**Crystals of three elements: calculated density, net spin moment per atom and volume per atom**

The density, net spin moment per atom and volume per atom in this table belong to 6 crystals of three elements and result from calculations with PBE in CP2K 2026.2. The densities here are likely slightly too low, since PBE usually gives volumes slightly above experiment.

| crystal | structure | density (g/cm³) | net moment per atom (μB) | volume per atom (Å³) |
|---|---|---|---|---|
| CePdBi | half-Heusler | 9.0 | 0.33 | 27.878 |
| FeCo2Ge | Heusler | 8.6 | 1.44 | 11.855 |
| FeCo2Si | Heusler | 7.5 | 1.40 | 11.168 |
| Ti2FeMo | P2/m | 7.0 | 0.14 | 14.711 |
| ZrCr2N3 | I4/mmm | 6.4 | 0.94 | 10.304 |
| TiGaO3 | R3c | 5.2 | 0.19 | 10.646 |

CePdBi has the highest density in the table, 9.0 g/cm³, and TiGaO3 has the lowest, 5.2 g/cm³. You can see a tendency for the volume per atom to be larger where the density is higher. FeCo2Ge and Ti2FeMo go against the tendency. The density of FeCo2Ge is higher (8.6 g/cm³, compared with 7.0 g/cm³), and still its volume per atom is smaller: 11.855 Å³ compared with 14.711 Å³. The density of a crystal is its mean atomic mass over its volume per atom. A factor of 1.6605 converts u per Å³ into g/cm³.